Calculated density and volume per atom for crystals of space group P4/mmm that contain zinc

For 12 crystals of space group P4/mmm that contain zinc, the density and volume per atom were calculated with PBE using VASP 6.6.1, and the results are collected below. The column for the mean atomic mass is taken from the formula rather than from the calculations.

```
crystal    density (g/cm³)  volume per atom (Å³)  mean atomic mass (u)
Rb4ZnSb2             3.206                 48.15                 92.97
Zn2CdSe3             3.434                 38.69                 80.01
Zn2S                 3.046                 29.59                 54.27
ZnCd3Se3S            5.250                 26.55                 83.95
KZn3                 3.911                 24.97                 58.81
Zn3Bi2               8.389                 24.31                122.82
Zn2BeTeS2            4.076                 22.51                 55.25
Zn2Cl                4.105                 22.41                 55.40
Zn4SnN               6.366                 17.14                 65.71
ZnBe3Se              4.146                 13.73                 34.28
ZnCd5O6              7.607                 13.16                 60.29
MgZn3O4              5.875                 10.05                 35.56
```

As a rule, the density goes down as the volume per atom goes up, though not in every case. Zn3Bi2 does not fit this tendency. Its volume per atom is larger than that of ZnBe3Se (24.31 Å³ against 13.73 Å³), yet its density is higher (8.389 g/cm³ against 4.146 g/cm³). The atoms in Zn3Bi2 are heavier on average than those in ZnBe3Se, with 122.82 u against 34.28 u. That is why Zn3Bi2 ends up denser despite its larger volume per atom, since density is mean atomic mass over volume per atom. Looking at the volume per atom, MgZn3O4 is at the low end of the table with 10.05 Å³ and Rb4ZnSb2 at the high end with 48.15 Å³.